## Calculated formation energy and minimum direct gap for crystals of space group F-43m

For 15 crystals of space group F-43m, the formation energy and minimum direct gap were calculated with LDA using VASP. The values are given below.

| crystal | formation energy (eV/atom) | minimum direct gap (eV) |
|---|---|---|
| SrLiZrNbO6 | -3.16 | 2.302 |
| CaMgFeH6 | -0.62 | 1.480 |
| SrCaZrHfO6 | -3.64 | 3.427 |
| CsCaHfNbO6 | -3.20 | 2.426 |
| RbCaHfNbO6 | -3.28 | 2.435 |
| Sc4GaCuO8 | -3.18 | 0.360 |
| MgZrTlIr | -0.34 | 1.099 |
| MgZrAlIr | -0.68 | 1.437 |
| NaZrNbPbO6 | -2.82 | 2.502 |
| BaNaZrBiO6 | -2.55 | 1.648 |
| NaCaHfNbO6 | -3.26 | 2.493 |
| BaSrZrHfO6 | -3.73 | 3.360 |
| BaNaZrNbO6 | -3.27 | 2.317 |
| KCaHfNbO6 | -3.31 | 2.453 |
| MgZrInIr | -0.55 | 1.318 |

A larger minimum direct gap mostly goes together with a lower formation energy in this table. Exceptions exist, such as NaZrNbPbO6 compared with BaNaZrNbO6. The minimum direct gap of NaZrNbPbO6 (2.502 eV) is larger than that of BaNaZrNbO6 (2.317 eV), but its formation energy (-2.82 eV/atom) is higher than -3.27 eV/atom. The highest formation energy in the table is found for MgZrTlIr (-0.34 eV/atom), and the lowest formation energy for BaSrZrHfO6 (-3.73 eV/atom). The series NaCaHfNbO6 -3.26 eV/atom, KCaHfNbO6 -3.31 eV/atom, RbCaHfNbO6 -3.28 eV/atom, CsCaHfNbO6 -3.20 eV/atom differs only in one element, taken from successive rows of the same group. No steady trend in formation energy is found along it. Averaged over the 4 crystals that contain magnesium, the formation energy comes to -0.55 eV/atom, while the other crystals give a mean of -3.22 eV/atom.